**Minimum direct gap, lattice parameter a, formation energy and density in a set of crystals of space group P3m1 that contain nitrogen**

In the following table I have gathered the minimum direct gap, lattice parameter a, formation energy and density of 18 crystals of space group P3m1 that contain nitrogen, which were obtained from r2SCAN calculations carried out in VASP 6.6.1.

| crystal | minimum direct gap (eV) | a (Å) | formation energy (eV/atom) | density (g/cm³) |
|---|---|---|---|---|
| AlB2N3 | 4.88 | 2.7523 | −1.12 | 3.392 |
| AlGaB2N4 | 4.29 | 2.8717 | −0.86 | 4.295 |
| Al2GaB3N6 | 4.18 | 2.8622 | −0.96 | 3.983 |
| Al2GaN3 | 3.53 | 3.1209 | −1.33 | 4.266 |
| Al2Ga3BN6 | 3.28 | 3.0719 | −0.93 | 4.849 |
| Sc2AlGaN4 | 3.22 | 3.3273 | −1.47 | 3.976 |
| HfZnN2 | 3.03 | 3.2393 | −1.25 | 9.411 |
| GaB2N3 | 2.70 | 2.7769 | −0.73 | 4.814 |
| YAl2GaN4 | 2.67 | 3.2744 | −1.27 | 4.494 |
| ScAlGaN3 | 2.44 | 3.0269 | −1.24 | 5.233 |
| Y3Al3Ga2N8 | 2.35 | 3.3628 | −1.24 | 4.637 |
| Y2AlGaN4 | 2.18 | 3.4716 | −1.27 | 4.750 |
| Sc2AlInN4 | 2.11 | 3.4524 | −1.33 | 4.358 |
| Al2InN3 | 1.59 | 3.2267 | −1.04 | 4.838 |
| Sc4InBN6 | 1.10 | 3.4650 | −1.22 | 3.999 |
| Ga3AsN4 | 0.67 | 3.2079 | −0.17 | 5.629 |
| In3BN4 | 0.40 | 3.3564 | 0.07 | 6.405 |
| Al2PN | 0.23 | 3.4632 | −0.84 | 2.749 |

The two ends of the range of lattice parameter a are Y2AlGaN4, with the largest lattice parameter a of 3.4716 Å, and AlB2N3, with the smallest lattice parameter a of 2.7523 Å. Crystals with a larger lattice parameter a tend to have a smaller minimum direct gap, although this is a general tendency and not a strict rule. Not all crystals fit this pattern, as the case of Y3Al3Ga2N8 and Ga3AsN4 shows: the lattice parameter a of Y3Al3Ga2N8 is larger (3.3628 Å against 3.2079 Å), while its minimum direct gap is larger (2.35 eV against 0.67 eV). Likewise, when Y2AlGaN4 is compared with In3BN4, the lattice parameter a is larger for Y2AlGaN4 (3.4716 Å rather than 3.3564 Å), and yet its minimum direct gap is larger (2.18 eV rather than 0.40 eV). If the table is split into the 7 crystals that contain boron and the others, the mean lattice parameter a is 3.0223 Å for the first group and 3.2885 Å for the second.